Computed maximum shift of a host atom and maximum gap near the Fermi level for bromine vacancies

Collected here are the maximum shift of a host atom and maximum gap near the Fermi level of 10 bromine vacancies. None of the values is taken from experiment, since each was obtained in a PBEsol calculation with GPAW 26.7.0.

```
crystal,crystal structure,defect,max. shift of a host atom (Å),max. gap near the Fermi level (eV)
Cs3I2Br,Cmmm,"Br vacancy, cell of 23 atoms",0.1,3.040
Li2IBr,P3m1,"Br vacancy, cell of 35 atoms",0.3,2.509
BaIBr,–,"Br vacancy, sheet, cell of 35 atoms",0.1,3.336
K2BrCl,P4/mmm,"Br vacancy, cell of 31 atoms",0.0,3.567
LiBr,wurtzite,"Br vacancy, cell of 35 atoms",0.2,3.234
Cs2Ge2I3Br3,Cm,"Br vacancy (next to 1 Ge), cell of 29 atoms",0.4,0.338
CaBr2,P4_2/mnm,"Br vacancy, cell of 23 atoms",0.1,3.047
Cu4IBr3,P-43m,"Br vacancy, cell of 31 atoms",0.9,1.457
RbMgHBr2,Pmmm,"Br vacancy, cell of 29 atoms",0.1,2.695
Cs2IBr,I4/mmm,"Br vacancy, −0.8% biaxial strain in the (001) plane, cell of 31 atoms",0.0,3.475
```

As a rule, though not without exceptions, the crystals with a larger maximum gap near the Fermi level are those with a smaller maximum shift of a host atom. An exception to the trend appears when the Br vacancy in LiBr is compared with the Br vacancy in RbMgHBr2. The maximum gap near the Fermi level of the Br vacancy in LiBr, 3.234 eV, is larger than that of the Br vacancy in RbMgHBr2, 2.695 eV, and still its maximum shift of a host atom is larger, 0.2 Å against 0.1 Å. Within the table, the Br vacancy in K2BrCl has the largest maximum gap near the Fermi level, at 3.567 eV, while the Br vacancy in Cs2Ge2I3Br3 has the smallest, at 0.338 eV.